## Films that contain aluminium, calculated density of states near the Fermi level, work function and surface energy

For 9 films that contain aluminium we calculated the density of states near the Fermi level, work function and surface energy with PBE in CP2K. The values are set out in the following table.

```json
[
  {"crystal": "Al4Cd(10-11)", "crystal structure": "R-3m", "film": "10.0 Å", "DOS within 0.2 eV of the Fermi level (states/eV per atom)": 0.440, "work function (eV)": 3.961, "surface energy (J/m²)": 0.693},
  {"crystal": "AlNi(110)", "crystal structure": "CsCl type", "film": "12.3 Å", "DOS within 0.2 eV of the Fermi level (states/eV per atom)": 0.497, "work function (eV)": 4.903, "surface energy (J/m²)": 1.599},
  {"crystal": "TiAl4Cu(100)", "crystal structure": "P4/nmm", "film": "8.0 Å", "DOS within 0.2 eV of the Fermi level (states/eV per atom)": 0.510, "work function (eV)": 3.741, "surface energy (J/m²)": 0.594},
  {"crystal": "TiAl4Mo(100)", "crystal structure": "P2/m", "film": "18.3 Å", "DOS within 0.2 eV of the Fermi level (states/eV per atom)": 0.539, "work function (eV)": 4.290, "surface energy (J/m²)": 1.636},
  {"crystal": "LiYAlSi2(100)", "crystal structure": "Imm2", "film": "4.0 Å", "DOS within 0.2 eV of the Fermi level (states/eV per atom)": 0.550, "work function (eV)": 3.484, "surface energy (J/m²)": 0.997},
  {"crystal": "Al2In2CoAu(11-20)", "crystal structure": "R-3m", "film": "6.3 Å", "DOS within 0.2 eV of the Fermi level (states/eV per atom)": 0.644, "work function (eV)": 4.340, "surface energy (J/m²)": 0.977},
  {"crystal": "SrZrAl2Ge2(010)", "crystal structure": "Imm2", "film": "6.4 Å", "DOS within 0.2 eV of the Fermi level (states/eV per atom)": 0.703, "work function (eV)": 3.836, "surface energy (J/m²)": 0.824},
  {"crystal": "TaAlNiRu(110)", "crystal structure": "P4mm", "film": "10.7 Å", "DOS within 0.2 eV of the Fermi level (states/eV per atom)": 0.865, "work function (eV)": 4.608, "surface energy (J/m²)": 1.915},
  {"crystal": "AlNiCu(11-20)", "crystal structure": "P3m1", "film": "4.0 Å", "DOS within 0.2 eV of the Fermi level (states/eV per atom)": 1.014, "work function (eV)": 4.458, "surface energy (J/m²)": 1.585}
]
```

- Of the crystals listed, AlNi(110) has the largest work function (4.903 eV) and LiYAlSi2(100) the smallest (3.484 eV).
- There is a general tendency for the surface energy to be higher where the work function is larger.
- Al4Cd(10-11) and LiYAlSi2(100) are an exception: the work function of Al4Cd(10-11) is larger (3.961 eV against 3.484 eV), but its surface energy of 0.693 J/m² is lower than that of LiYAlSi2(100) (0.997 J/m²).